**Lattice parameter a, density and formation energy of crystals with the rock-salt structure that contain nitrogen**

The following table gives calculated lattice parameter a, density and formation energy for 9 crystals with the rock-salt structure that contain nitrogen. The calculations used PET-OMat-S and were carried out in UPET 0.3.1.

| crystal | a (Å) | density (g/cm³) | formation energy (eV/atom) |
|---|---|---|---|
| InN | 4.71 | 8.17 | 0.2494 |
| GaN | 4.28 | 7.12 | -0.0452 |
| MnN | 4.06 | 6.83 | -0.2790 |
| CrN | 4.13 | 6.23 | -0.4440 |
| TaN | 4.42 | 15.01 | -0.8872 |
| AlN | 4.07 | 4.04 | -1.2898 |
| ThN | 5.17 | 11.81 | -1.6261 |
| TbN | 4.94 | 9.51 | -1.7299 |
| TiN | 4.25 | 5.34 | -1.7827 |

The highest formation energy in the table belongs to InN, and the lowest formation energy belongs to TiN. The lattice parameter a and the formation energy of these crystals do not follow each other in any clear way. For AlN -1.2898 eV/atom, GaN -0.0452 eV/atom, InN 0.2494 eV/atom, where only one element changes down a group of the periodic table, the formation energy increases throughout.